**Calculated minimum optical phonon frequency and Poisson's ratio of crystals that contain palladium**

Calculated values of the minimum optical phonon frequency and Poisson's ratio are given below for 10 crystals that contain palladium. They were obtained with EAM, using LAMMPS 22 Jul 2025.

```json
[
  {"crystal": "FePd (NiAs type)", "min. optical phonon at Γ (cm⁻¹)": 57.3, "Poisson's ratio": 0.367},
  {"crystal": "NiPd (P-3m1)", "min. optical phonon at Γ (cm⁻¹)": 65.4, "Poisson's ratio": 0.355},
  {"crystal": "Fe3Pd5 (Pm)", "min. optical phonon at Γ (cm⁻¹)": 66.6, "Poisson's ratio": 0.360},
  {"crystal": "FeNiPdPt (R3m)", "min. optical phonon at Γ (cm⁻¹)": 65.4, "Poisson's ratio": 0.357},
  {"crystal": "Co2Ni4Pd (R-3m)", "min. optical phonon at Γ (cm⁻¹)": 53.7, "Poisson's ratio": 0.326},
  {"crystal": "FeNi2Pd (R3m)", "min. optical phonon at Γ (cm⁻¹)": 71.0, "Poisson's ratio": 0.341},
  {"crystal": "FeCo2Pd3 (Pmm2)", "min. optical phonon at Γ (cm⁻¹)": 63.9, "Poisson's ratio": 0.364},
  {"crystal": "Fe3Ni4Pd4Pt (Pmm2)", "min. optical phonon at Γ (cm⁻¹)": 75.2, "Poisson's ratio": 0.355},
  {"crystal": "Pd3Pt2 (C2/m)", "min. optical phonon at Γ (cm⁻¹)": 84.0, "Poisson's ratio": 0.387},
  {"crystal": "CoNiPd2 (P2/m)", "min. optical phonon at Γ (cm⁻¹)": 83.2, "Poisson's ratio": 0.353}
]
```

Within this set of crystals, the minimum optical phonon frequency shows no evident dependence on the Poisson's ratio.